Results for crystals that contain lead: minimum direct gap, transverse speed of sound, density and volume per atom

Using the unnamed code, PBEsol calculations were carried out for 14 crystals that contain lead. The table holds their calculated minimum direct gap, transverse speed of sound, density and volume per atom.

```
crystal,structure,minimum direct gap (eV),transverse speed of sound (km/s),density (g/cm³),volume per atom (Å³)
Hf2SnPbO6,P4/mmm,1.98,3.0,9.3,13.9
TiSnPb2O6,P4mm,2.23,2.5,8.5,13.2
Pb2TeSe,R-3m,0.42,1.8,8.4,30.8
PbTe,rock salt,0.65,1.8,8.3,33.4
SnPb6Te7,R-3m,0.51,1.9,8.1,33.1
ZrTiPb2O6,Cm,2.73,2.0,7.9,13.6
Ba2Ti3PbO9,P-3m1,2.09,4.0,6.9,12.4
PbSb2O6,R3,1.50,2.0,6.8,14.7
SrTi2PbO6,P4/mmm,2.06,4.0,6.8,11.9
Cs2PbO3,Cmcm,1.60,1.2,6.5,22.1
CaTi2PbO6,P4mm,2.80,2.9,6.0,12.1
CsRbPb2Br6,Pmn2_1,2.82,1.2,5.2,35.7
MgSnPbBr6,P312,1.91,1.5,4.9,31.1
Si7PbC8,Pm,0.93,5.8,4.7,11.2
```

Where the volume per atom was larger, the transverse speed of sound was usually lower. Against this, PbTe had a larger volume per atom than Cs2PbO3 (33.4 Å³ and 22.1 Å³), while its transverse speed of sound was higher (1.8 km/s and 1.2 km/s). Hf2SnPbO6 and TiSnPb2O6 formed a further exception. Hf2SnPbO6 had the larger volume per atom (13.9 Å³ against 13.2 Å³), yet its transverse speed of sound was higher (3.0 km/s against 2.5 km/s).